For 6 crystals that contain tellurium, I give the band gap and volume per atom below. These are calculated values, obtained with PBE+U+D3(BJ) as implemented in the unnamed plane-wave code. Unlike the other columns, the mean atomic mass follows from the formula alone.

```
crystal,structure,band gap (eV),volume per atom (Å³),mean atomic mass (u)
Cd2TeSe,P-4m2,0.489,31.487,107.85
ZnCdTeSe,Pmm2,0.615,28.401,96.09
Zn2TeS,P-4m2,1.069,23.738,72.60
Zn4Te3S,P-43m,1.171,25.966,84.55
ZnTe,zinc blende,1.351,28.334,96.49
Zn4TeS3,P-43m,1.406,21.625,60.66
```

The largest band gap in the table belongs to Zn4TeS3, at 1.406 eV, and the smallest to Cd2TeSe, at 0.489 eV. As a rule, the volume per atom is smaller where the band gap is larger, with some exceptions. ZnTe and Zn2TeS do not fit the tendency. With 1.351 eV against 1.069 eV, ZnTe has the larger band gap, while its volume per atom of 28.334 Å³ is larger than the 23.738 Å³ of Zn2TeS.